## Calculated formation energy, volume per atom, minimum direct gap and density for crystals of space group P4/mmm

The table below lists formation energy, volume per atom, minimum direct gap and density for 9 crystals of space group P4/mmm. All values were calculated with SCAN in VASP.

| crystal | formation energy (eV/atom) | volume per atom (Å³) | minimum direct gap (eV) | density (g/cm³) |
|---|---|---|---|---|
| BaCaZr2O6 | -3.59 | 14.34 | 4.1 | 5.279 |
| SrZr2PbO6 | -3.18 | 14.25 | 3.5 | 6.680 |
| Ca2TiSnO6 | -2.91 | 12.23 | 2.9 | 4.654 |
| KLaSn2O6 | -2.44 | 13.34 | 2.8 | 6.365 |
| BaZrSeO2 | -2.80 | 19.73 | 2.4 | 5.716 |
| SrCaSn2O6 | -2.45 | 13.16 | 2.4 | 5.819 |
| SrTi2SnO6 | -2.97 | 11.94 | 2.0 | 5.534 |
| Ti2SnPbO6 | -2.51 | 12.00 | 1.6 | 7.162 |
| TiAl2PbO6 | -2.52 | 9.86 | 1.1 | 6.819 |

BaZrSeO2 comes out with the largest volume per atom, 19.73 Å³. At the other end is TiAl2PbO6, with 9.86 Å³. Crystals with a larger volume per atom mostly have a larger minimum direct gap as well. It is a tendency, not a strict rule. BaZrSeO2 is one case that doesn't fit. Its volume per atom of 19.73 Å³ is larger than the 12.23 Å³ of Ca2TiSnO6. Its minimum direct gap of 2.4 eV is smaller than the 2.9 eV of Ca2TiSnO6.